In the table, 9 crystals that contain oxygen are listed together with their band gaps, obtained from rVV10 calculations performed in VASP. The crystal structures used here had previously been relaxed with r2SCAN. Mean atomic masses were derived from the formulas and are not outputs of the calculations.

```
crystal	mean atomic mass (u)	band gap (eV)
BaSbO3 (C2/m)	61.4	0.7
Ba2ZrRuO6 (P4/mmm)	56.3	0.0
In2O3 (R-3c)	55.5	1.1
BaMgSn2O6 (P4/mmm)	49.5	1.3
HfTiO4 (P2_12_12)	48.4	2.7
SnSiO4 (P2_1/c)	35.1	2.2
Mg2SnO4 (Imma)	33.0	2.7
SiGeO4 (P2)	27.5	4.2
Li7BiO6 (R3)	25.3	2.2
```

Of the crystals listed, SiGeO4 has the largest band gap, 4.2 eV, and Ba2ZrRuO6 has the smallest band gap, 0.0 eV. An inverse relation between mean atomic mass and band gap is observed: a higher mean atomic mass mostly goes with a smaller band gap.

This does not hold for HfTiO4 compared with Li7BiO6. With a higher mean atomic mass, 48.4 u versus 25.3 u, HfTiO4 nonetheless has a larger band gap, 2.7 eV versus 2.2 eV. Averaged over the 3 crystals that contain barium, the band gap is 0.7 eV. For the remaining crystals the mean is 2.5 eV.